### Calculated density, mean nearest-neighbour distance and band gap for a set of crystals of three elements

The table lists the density, mean nearest-neighbour distance and band gap of 12 crystals of three elements, calculated at the AM05 level with SIESTA. Unlike the other columns, the mean atomic mass is determined by the formula alone and not by the calculations.

| crystal | density (g/cm³) | mean atomic mass (u) | mean nearest-neighbour distance (Å) | band gap (eV) |
|---|---|---|---|---|
| RbNaF2 (P4/mmm) | 3.246 | 36.6 | 2.65 | 4.928 |
| AgBF4 (Cmcm) | 3.897 | 32.4 | 1.60 | 3.305 |
| ZnGeN2 (Pmc2_1) | 6.043 | 41.5 | 1.91 | 1.391 |
| CaZnO2 (P4/mmm) | 4.837 | 34.4 | 2.27 | 1.011 |
| InBN2 (R3m) | 6.048 | 38.4 | 1.71 | 0.888 |
| NaBiO2 (C2/c) | 7.180 | 66.0 | 2.29 | 0.824 |
| SnPb3Te4 (P4/mmm) | 7.736 | 156.3 | 3.21 | 0.372 |
| Cs5Ca2As3 (I4/mmm) | 4.166 | 96.9 | 3.46 | 0.295 |
| CsSnI3 (cubic perovskite) | 4.440 | 126.5 | 3.35 | 0.204 |
| TaPO (P2_1/c) | 9.053 | 76.0 | 2.18 | 0.000 |
| NiBiSe (P2_13) | 9.681 | 115.5 | 2.53 | 0.000 |
| YZr2Hf (Pmm2) | 7.795 | 112.5 | 3.15 | 0.000 |

The mean nearest-neighbour distance generally follows the mean atomic mass, being larger in crystals whose mean atomic mass is higher. A counterexample is given by TaPO and RbNaF2. With a mean atomic mass of 76.0 u, TaPO exceeds RbNaF2 (36.6 u) in this respect, but its mean nearest-neighbour distance, 2.18 Å, is smaller than the 2.65 Å found for RbNaF2. Among the crystals considered, Cs5Ca2As3 has the largest mean nearest-neighbour distance (3.46 Å), while AgBF4 has the smallest (1.60 Å).